Results for crystals of space group P-43m: density and volume per atom

The table lists the density and volume per atom of 16 crystals of space group P-43m, calculated with PBE in VASP. The mean atomic mass in the table was obtained from the chemical formula and was not a result of the calculations.

| crystal | density (g/cm³) | volume per atom (Å³) | mean atomic mass (u) |
|---|---|---|---|
| ScH5 | 1.7 | 8.0 | 8.33 |
| Be7B | 1.1 | 14.1 | 9.24 |
| HfSi7 | 3.5 | 22.5 | 46.89 |
| B3As4 | 5.0 | 15.6 | 47.45 |
| TaAl5 | 2.6 | 33.5 | 52.64 |
| Zn4O | 6.3 | 14.7 | 55.50 |
| Ga3AlAs4 | 4.7 | 23.7 | 66.98 |
| Ag4O3 | 7.3 | 15.6 | 68.50 |
| MnBe3Te4 | 4.9 | 24.9 | 74.05 |
| GaMo | 7.5 | 18.3 | 82.84 |
| AlPd4 | 8.3 | 18.0 | 90.53 |
| Sn4H | 6.6 | 23.8 | 95.17 |
| Hf4F3 | 10.4 | 17.5 | 110.14 |
| CdHg3Se4 | 7.0 | 30.6 | 128.76 |
| BaPt4I | 7.9 | 36.6 | 174.09 |
| Bi4Te3 | 7.4 | 39.2 | 174.10 |

- A tendency was seen for the mean atomic mass to be higher in crystals with a higher density.
- The trend was broken by GaMo and CdHg3Se4: although the density was higher for GaMo (7.5 g/cm³) than for CdHg3Se4 (7.0 g/cm³), the mean atomic mass of GaMo was lower, at 82.84 u against 128.76 u.
- Although the atoms of CdHg3Se4 are heavier, it is the less dense of the two because they take up more room, with a volume per atom of 30.6 Å³ against 18.3 Å³ for GaMo.
- Another exception concerned AlPd4 and Bi4Te3. The density of AlPd4, 8.3 g/cm³, was higher than the 7.4 g/cm³ of Bi4Te3, whereas its mean atomic mass, 90.53 u, was lower than the 174.10 u found for Bi4Te3.
- The lower density of Bi4Te3 compared with AlPd4, despite its heavier atoms, is explained by the volume per atom: 39.2 Å³ for Bi4Te3 against 18.0 Å³ for AlPd4.
- Of the crystals in the table, Hf4F3 had the highest density (10.4 g/cm³) and Be7B the lowest density (1.1 g/cm³).